**Values of Young's modulus, transverse speed of sound, elastic constant C44 and volume per atom in a set of crystals that contain zinc**

Below are Stillinger-Weber values of Young's modulus, transverse speed of sound, elastic constant C44 and volume per atom for 19 crystals that contain zinc, all calculated with LAMMPS.

```
crystal	structure	Young's modulus (GPa)	transverse speed of sound (km/s)	C44 (GPa)	volume per atom (Å³)
ZnHg3Te4	P-4m2	41.6	1.428	17.6	32.3
HgZnTe2	P6_3mc	45.8	1.562	13.7	30.9
Zn3HgTe4	P3m1	49.4	1.707	15.7	29.6
Zn4HgTe5	I-4	50.5	1.744	21.9	29.4
ZnCdTe2	R3m	53.6	1.875	16.6	31.0
ZnCdTe2	P3m1	53.7	1.877	16.6	31.0
Zn3CdTe4	P-43m	57.2	1.944	25.2	29.7
ZnCd2HgSe4	P-4m2	69.2	2.057	29.4	26.5
Zn4Hg2SeS5	P3m1	68.7	2.103	21.2	21.8
ZnCd4Te3S2	R3m	63.0	2.107	23.2	29.0
Zn5Te3Se2	I-4m2	76.5	2.295	33.5	26.2
Zn3Te2S	I-4m2	77.7	2.358	32.1	25.5
ZnCd2HgSe2S2	R3m	83.9	2.359	29.4	25.1
Zn2TeSe	I-42d	84.0	2.418	38.6	25.6
Zn3Cd2Se4S	R3m	83.3	2.476	27.7	24.1
Zn5TeSe2S2	I-4m2	81.6	2.491	31.3	22.9
ZnCd5Se4S2	R3	85.3	2.509	32.1	25.8
Zn2CdS3	I-4m2	78.9	2.600	27.6	21.3
Zn3Cd5SeS7	P3m1	97.9	2.839	33.8	23.1
```

Crystals with a higher elastic constant C44 tend to have a higher Young's modulus as well. Compared with ZnCd2HgSe2S2, Zn5Te3Se2 has a higher elastic constant C44 (33.5 GPa versus 29.4 GPa) and yet a lower Young's modulus (76.5 GPa versus 83.9 GPa). For the 9 crystals that contain selenium, the mean elastic constant C44 comes to 30.8 GPa. The other crystals average 21.0 GPa. Of all entries, Zn2TeSe has the highest elastic constant C44, at 38.6 GPa, and HgZnTe2 the lowest elastic constant C44, at 13.7 GPa.